The table below lists the Poisson's ratio, transverse speed of sound and density of 10 crystals of three elements, all calculated with SevenNet-l3i5 in SevenNet 0.13.0.

```
crystal,structure,Poisson's ratio,transverse speed of sound (km/s),density (g/cm³)
Sc2GaN3,P-3m1,0.318,3.934,5.10
ScHfN2,P4/mmm,0.267,3.808,9.08
VMo2N3,R32,0.342,3.745,8.09
NbMoN2,P-6m2,0.380,3.142,8.52
CoNiPt,P3m1,0.335,2.193,13.27
Gd2SeS,R-3m,0.316,2.030,7.52
TaCo2Ru,P4/mmm,0.403,1.911,12.57
In4SeS5,C2,0.383,1.870,4.93
ZnNiSn2,P-3m1,0.348,1.706,7.51
CoNi3Cu8,Pm-3m,0.492,0.511,7.56
```

As for the density, the two ends of the range are marked by CoNiPt with 13.27 g/cm³ and by In4SeS5 with 4.93 g/cm³. The density and the transverse speed of sound do not appear to be related in any clear way for these crystals. Gd2SeS and CoNi3Cu8 have nearly equal densities, 7.52 g/cm³ and 7.56 g/cm³, yet quite different transverse speeds of sound, 2.030 km/s and 0.511 km/s.